The table lists the effective hole mass, minimum optical phonon frequency, formation energy and electronic permittivity of 13 crystals that contain calcium, calculated with PBEsol in VASP 6.6.1.

```
crystal       structure  hole mass (mₑ)  min. optical phonon at Γ (cm⁻¹)  formation energy (eV/atom)  electronic relative permittivity
CaHF       half-Heusler            2.12                              262                       -2.26                             2.931
CaGeN2             R-3m            0.81                              126                       -0.27                             5.296
BaCaO2            P-6m2            0.85                              125                       -2.65                             4.529
BaCa2S3           P-3m1            0.46                               87                       -2.13                             5.298
Ca2AsCl            R-3m            0.56                               84                       -1.68                             6.145
Ca5Se4S            Immm            0.40                               79                       -2.07                             5.720
CaPbS2             R-3m            0.31                               76                       -1.36                             7.737
SrCa2Te3          P-3m1            0.31                               69                       -1.68                             6.670
CaCrO4         I4_1/amd            4.76                               63                       -2.45                             3.694
CaMg2CdS4            Cm            1.61                               50                       -1.31                             4.493
CaZr2PbO6          Amm2            0.69                               42                       -2.95                             5.380
CaSi6N8            Imm2            1.51                              -26                       -1.23                             4.633
BaCaTiO4           I4mm            1.33                             -101                       -3.08                             5.238
```

Among these crystals, the electronic permittivity of CaPbS2 is highest, at 7.737. That of CaHF is lowest, at 2.931. A larger effective hole mass mostly goes with a lower electronic permittivity. The trend does not hold for Ca2AsCl and BaCa2S3. Although the effective hole mass of Ca2AsCl is larger (0.56 mₑ versus 0.46 mₑ), its electronic permittivity, 6.145, is higher than that of BaCa2S3, 5.298.

The table reports imaginary phonon frequencies as negative numbers. A structure with such a frequency is not stable in the form considered. Some of the crystals considered here are hypothetical, and calculations of this type cannot show whether they can be prepared.